The table lists the maximum atomic spin moment and band gap on the k-point mesh of 10 crystals of space group I4/m, calculated with r2SCAN in VASP. The atomic positions and cell shapes come from an earlier relaxation with PBE+U. Zero stands for any gap under 0.1 eV.

| crystal | max. spin moment of an atom (μB) | gap on the k-point mesh (eV) |
|---|---|---|
| RbK2NiF6 | 0.9 | 0.23 |
| Ca2VSeO6 | 0.9 | 0.40 |
| Ca2NiAsO6 | 1.3 | 0.00 |
| Sr2NiTeO6 | 1.7 | 1.97 |
| Sr2NiWO6 | 1.7 | 2.65 |
| Sr2CoReO6 | 2.5 | 0.39 |
| Ca2CoMoO6 | 2.6 | 0.64 |
| SrCr2TlF11 | 2.9 | 1.47 |
| Sr2VFeO6 | 4.0 | 1.24 |
| Ca2MnOsO6 | 4.1 | 0.00 |

Averaged over the 5 crystals that contain strontium, the band gap on the k-point mesh is 1.54 eV. The average over the others is 0.25 eV. No trend linking band gap on the k-point mesh to maximum atomic spin moment is evident in the data.